Sheets that contain tungsten: layer spacing and ionisation energy

Listed below are the layer spacing and ionisation energy of 6 sheets that contain tungsten. All values were obtained from calculations with r2SCAN+D3(BJ) in the unnamed plane-wave code.

| crystal | form | layer spacing (Å) | ionisation energy (eV) |
|---|---|---|---|
| HfW2O8 | 2 layers | 5.94 | 9.4 |
| WMoSe2S2 | 2 layers | 6.35 | 5.4 |
| WMoTe2S2 | 2 layers | 6.91 | 5.1 |
| WSeS | 3 layers | 6.44 | 5.2 |
| WMoO4 | 5 layers | 4.99 | 6.4 |
| Cu2WS4 | 2 layers | 5.20 | 5.9 |

The layer spacing ranges from 4.99 Å for WMoO4 to 6.91 Å for WMoTe2S2. Crystals with a higher ionisation energy mostly have a smaller layer spacing. HfW2O8 and WMoO4 run against this tendency. Although HfW2O8 has the higher ionisation energy (9.4 eV, compared with 6.4 eV for WMoO4), its layer spacing of 5.94 Å is larger than the 4.99 Å of WMoO4.